Calculations with rSCAN in GPAW give the band gaps of the 10 crystals that contain boron listed in the table below. The geometry of each crystal comes from an earlier relaxation with PBE, which is a different method from the one used here. The mean atomic mass in the table is not a result of the calculations. It follows directly from the formula.

| crystal | band gap (eV) | mean atomic mass (u) |
|---|---|---|
| BN (wurtzite) | 5.770 | 12 |
| BP (zinc blende) | 1.440 | 21 |
| FeCoNi2B4 (Pmm2) | 0.000 | 34 |
| InBN2 (R-3m) | 0.640 | 38 |
| AlB2SbP2 (P3m1) | 0.567 | 39 |
| Ti6Si2B (P-62m) | 0.000 | 39 |
| InBP2 (R3m) | 0.193 | 47 |
| Ga2InBP4 (P3m1) | 0.000 | 49 |
| GaBSbP (Pmm2) | 0.000 | 58 |
| InBAs2 (P-4m2) | 0.000 | 69 |

The mean atomic mass tends to run against the band gap. Crystals whose band gap is larger mostly show a lower mean atomic mass, though not in every case. Exceptions exist, and InBP2 and FeCoNi2B4 provide one. Although InBP2 has the larger band gap of the two, 0.193 eV against 0.000 eV, its mean atomic mass of 47 u is higher than that of FeCoNi2B4, 34 u.